## Net spin moment per atom and work function for a set of films that contain cobalt

Using GPAW with PBE, the net spin moment per atom and work function were calculated for 10 films that contain cobalt, and the table below gives the values.

| crystal | crystal structure | film | net moment per atom (μB) | work function (eV) |
|---|---|---|---|---|
| CoRh(11-20) | R-3m | 4.0 Å | 1.36 | 4.305 |
| CoAg(10-10) | R-3m | 5.5 Å | 0.90 | 4.423 |
| CoCu(11-20) | WC type | 3.7 Å | 0.90 | 4.471 |
| TiAlCo2(110) | P4/mmm | 6.2 Å | 0.00 | 4.564 |
| FeCo4(10-10) | – | 11 Å, Fe at the surface | 1.86 | 4.569 |
| CoRhAs(010) | Pnma | 3.8 Å | 0.57 | 4.671 |
| CoNiSi2(110) | Pmm2 | 6.6 Å | 0.02 | 4.819 |
| Co3Cu(111) | Cu3Au type | 8.2 Å | 1.32 | 4.949 |
| Co3NiCu2(100) | C2/m | 8.3 Å | 0.95 | 4.982 |
| Co3W(0001) | P6_3/mmc | 8.2 Å | 0.33 | 5.084 |

At one end of the range lies FeCo4(10-10), with a net spin moment per atom of 1.86 μB. At the other lies TiAlCo2(110), with 0.00 μB. Judging from these values, net spin moment per atom and work function are not related in any evident manner.